## Computed elastic constant C11 and mean nearest-neighbour distance for crystals of space group R3m that contain selenium

This memo reports the elastic constant C11 and mean nearest-neighbour distance of 9 crystals of space group R3m that contain selenium. All values were calculated with PET-MAD-S 1.6+D3(BJ) using UPET.

```
crystal      C11 (GPa)  mean nearest-neighbour distance (Å)
ZnSe            105.17                                 2.44
MoSeS           189.58                                 2.45
Mg5Se2S3         82.32                                 2.47
Zn2CdHgSe4       82.63                                 2.51
ZnSnSe2          77.69                                 2.54
Hg5Se2S3         70.57                                 2.59
Hg7Se3S4         69.53                                 2.59
ZnCd4Te3Se2      69.09                                 2.65
In4TeSe2S        66.91                                 2.67
```

As a rule, though not without exceptions, the crystals with the larger mean nearest-neighbour distance are those with the lower elastic constant C11. This does not hold for MoSeS and ZnSe. The mean nearest-neighbour distance is 2.45 Å for MoSeS and 2.44 Å for ZnSe, whereas the elastic constant C11 is 189.58 GPa for MoSeS and 105.17 GPa for ZnSe, so that the elastic constant C11 of MoSeS is higher. At 189.58 GPa, the elastic constant C11 of MoSeS is the highest in this set. That of In4TeSe2S, at 66.91 GPa, is the lowest.